## Calculated gap between filled and empty levels, maximum shift of a host atom, outward shift of the neighbours and defect formation energy for tellurium vacancies in crystals that contain selenium

The values of gap between filled and empty levels, maximum shift of a host atom, outward shift of the neighbours and defect formation energy below were calculated, not measured. They cover 7 tellurium vacancies in crystals that contain selenium and were obtained with PBE in GPAW.

| crystal | crystal structure | defect | gap between filled and empty levels (eV) | max. shift of a host atom (Å) | mean outward shift of neighbours (Å) | defect formation energy (eV) |
|---|---|---|---|---|---|---|
| Zn2TeSe | P3m1 | Te vacancy (site 2 of 2), cell of 31 atoms | 0.803 | 1.2 | −0.09 | 2.78 |
| Cd8Te6SeS | Pmm2 | Te vacancy (site 3 of 3), cell of 31 atoms | 0.971 | 0.9 | −0.13 | 2.33 |
| Ga2TeSe | – | Te vacancy (site 3 of 3), sheet, cell of 35 atoms | 1.152 | 0.6 | −0.15 | 2.12 |
| Pt2TeSe3 | – | Te vacancy, sheet, cell of 23 atoms | 0.216 | 0.3 | −0.08 | 1.66 |
| GeBi2Te2Se2 | – | Te vacancy (6-fold site), sheet, cell of 27 atoms | 0.202 | 0.3 | −0.08 | 1.40 |
| BiSbTe2Se | – | Te vacancy (next to 2 Bi and 1 Sb), sheet, cell of 19 atoms | 0.463 | 0.3 | −0.10 | 1.33 |
| Sb4Te5Se | – | Te vacancy (site 2 of 3), sheet, cell of 19 atoms | 0.264 | 0.2 | −0.06 | 1.20 |

As a tendency, a larger maximum shift of a host atom goes with a higher defect formation energy. The maximum shift of a host atom ranges from 0.2 Å for the Te vacancy in Sb4Te5Se to 1.2 Å for the Te vacancy in Zn2TeSe. All defects are treated as neutral. The energies refer to exchange of atoms with the pure elements.